**Crystals that contain phosphorus and their densities of states near the Fermi level**

We ran PBE calculations in GPAW on 7 crystals that contain phosphorus, and what you see in the table are the resulting densities of states near the Fermi level. The structures weren't relaxed again. They had been relaxed with PBEsol before. You get the mean atomic mass straight from the formula, so it isn't a calculated result.

```
crystal   structure  mean atomic mass (u)  DOS within 0.2 eV of the Fermi level (states/eV per atom)
BaNiAgP2      I-4m2                 73.17                                                       0.63
InP       rock salt                 72.90                                                       0.53
GaInP2         Pmmn                 61.62                                                       0.48
TaP4         P4/mmm                 60.97                                                       0.40
Ta2BP          R-3m                100.92                                                       0.37
Al2PBr       P4/mmm                 41.21                                                       0.36
CdSnP2          R3m                 73.27                                                       0.13
```

For density of states near the Fermi level, the two ends are BaNiAgP2 at 0.63 states/eV per atom and CdSnP2 at 0.13 states/eV per atom. Mean atomic mass and density of states near the Fermi level don't seem to be connected in any clear way for these crystals. For InP and CdSnP2 the mean atomic mass hardly differs (72.90 u and 73.27 u), while the density of states near the Fermi level clearly does (0.53 states/eV per atom and 0.13 states/eV per atom).